# Computed band gaps for a set of crystals that contain oxygen

This memo collects calculated band gaps for 13 crystals that contain oxygen. The calculations were run with r2SCAN+D3(BJ) in GPAW. The structures used here come from an earlier relaxation with LDA. Unlike the other columns, the mean atomic mass comes from the formula alone, not from the calculations.

```
crystal           band gap (eV)  mean atomic mass (u)
Al2O3 (R-3c)                7.4                    20
K2Sn2O3 (R-3m)              1.1                    52
In2O3 (R-3c)                2.0                    56
SiGePb2O8 (Pm)              0.7                    54
GePbO4 (Pmn2_1)             0.5                    57
AlAgH2CO5 (Imma)            3.1                    23
Rb2Sn2O3 (R-3m)             1.1                    65
SiPbO4 (Pmn2_1)             0.9                    50
RbKSn2O3 (R-3m)             1.2                    59
LiGaO2 (R-3m)               5.2                    27
MgZn2O3 (P3m1)              1.8                    34
Ga2O3 (R-3c)                3.7                    37
SiO2 (P3_121)               6.8                    20
```

The band gap and the mean atomic mass mostly move in opposite directions. A crystal with a larger band gap usually has a lower mean atomic mass. Comparing In2O3 with SiPbO4 shows an exception. The band gap of In2O3 is larger (2.0 eV against 0.9 eV), while its mean atomic mass is higher (56 u against 50 u).

Of the crystals in the table, Al2O3 has the largest band gap, at 7.4 eV, and GePbO4 has the smallest, at 0.5 eV. Of the crystals in the table, 3 contain lead. Their mean band gap is 0.7 eV, while the remaining crystals average 3.3 eV. The series Al2O3 7.4 eV, Ga2O3 3.7 eV, In2O3 2.0 eV differs only in one element, taken further down the same group each time. Along it, the band gap decreases steadily.